**Calculated minimum direct gaps of crystals of three elements**

Using Quantum ESPRESSO with PBE, we obtained the minimum direct gaps of 10 crystals of three elements, listed below. The mean atomic mass is not a calculated result but follows directly from the formula.

\begin{tabular}{lrrr}
\hline
crystal & structure & mean atomic mass (u) & minimum direct gap (eV) \\
\hline
ScIn3N4 & P-43m & 55.7 & 1.089 \\
MoPbO4 & I4\_1/a & 61.2 & 2.937 \\
Zn3SO2 & Imm2 & 43.4 & 0.496 \\
GaAlN2 & I4\_1/amd & 31.2 & 2.049 \\
LaAlO3 & C2/m & 42.8 & 2.499 \\
Tl3BrCl2 & P-6m2 & 127.3 & 2.200 \\
VGaC2 & P3m1 & 36.2 & 1.224 \\
MgCd2O3 & P3m1 & 49.5 & 0.241 \\
Ca3WO6 & P2\_1/c & 40.0 & 3.393 \\
ZrTi2O6 & C222 & 31.4 & 3.767 \\
\hline
\end{tabular}

In this table, the mean atomic mass and the minimum direct gap show no clear relation. The minimum direct gap ranges from 0.241 eV for MgCd2O3 to 3.767 eV for ZrTi2O6. A similar mean atomic mass does not mean a similar minimum direct gap: GaAlN2 and ZrTi2O6 have 31.2 u and 31.4 u, but 2.049 eV and 3.767 eV.